We ran PBEsol calculations in the unnamed code for 20 films with (100) faces that contain silicon. The table gives the resulting density of states near the Fermi level and surface energy for each of them.

```
crystal         crystal structure    film  DOS within 0.2 eV of the Fermi level (states/eV per atom)  surface energy (J/m²)
BaSi(100)                    Cmcm  12.3 Å                                                       0.67                   0.88
LaSi2(100)               I4_1/amd   6.4 Å                                                       0.65                   1.17
LaCoSi(100)                P4/nmm  10.0 Å                                                       0.56                   1.30
NiSi2(100)                 I4/mcm  11.0 Å                                                       0.31                   1.43
ThCoSi3(100)                 I4mm  12.4 Å                                                       0.41                   1.59
ThCu2Si2(100)              P4/nmm   8.2 Å                                                       0.49                   1.65
CoNiIrSi6(100)               Imm2   5.7 Å                                                       0.42                   1.73
HfTiSi3Ge(100)                 C2   6.4 Å                                                       0.57                   1.89
CaCo2Si2(100)              I4/mmm   7.7 Å                                                       0.61                   2.02
TiSiGe(100)                  Fdd2   6.1 Å                                                       0.77                   2.08
ZrTiSi2(100)               Pmn2_1   7.4 Å                                                       0.61                   2.09
NbSiAs(100)                P4/nmm   8.7 Å                                                       0.49                   2.10
TiTaSi4(100)                 Amm2   5.3 Å                                                       0.64                   2.16
ZrHfSi2(100)               P2_1/c  12.2 Å                                                       0.47                   2.18
W3Si5Ge(100)                 Fmm2   4.6 Å                                                       0.74                   2.37
HfNi2Si2(100)              I4/mmm   7.4 Å                                                       0.82                   2.53
TaW2Si6(100)                 C2/m   7.9 Å                                                       0.56                   2.53
TiSi(100)                    Pnma   9.7 Å                                                       0.56                   2.60
WMoSi4(100)                  C2/m  15.6 Å                                                       0.31                   2.73
Hf2Si(100)                 I4/mcm  13.0 Å                                                       0.63                   2.82
```

A nearly equal surface energy, 2.08 J/m² for TiSiGe(100) and 2.10 J/m² for NbSiAs(100), does not mean a similar density of states near the Fermi level: here it is 0.77 states/eV per atom against 0.49 states/eV per atom. There is no clear link between the surface energy and the density of states near the Fermi level in these results. The 3 crystals that contain germanium have a mean density of states near the Fermi level of 0.69 states/eV per atom, compared with 0.54 states/eV per atom for the rest.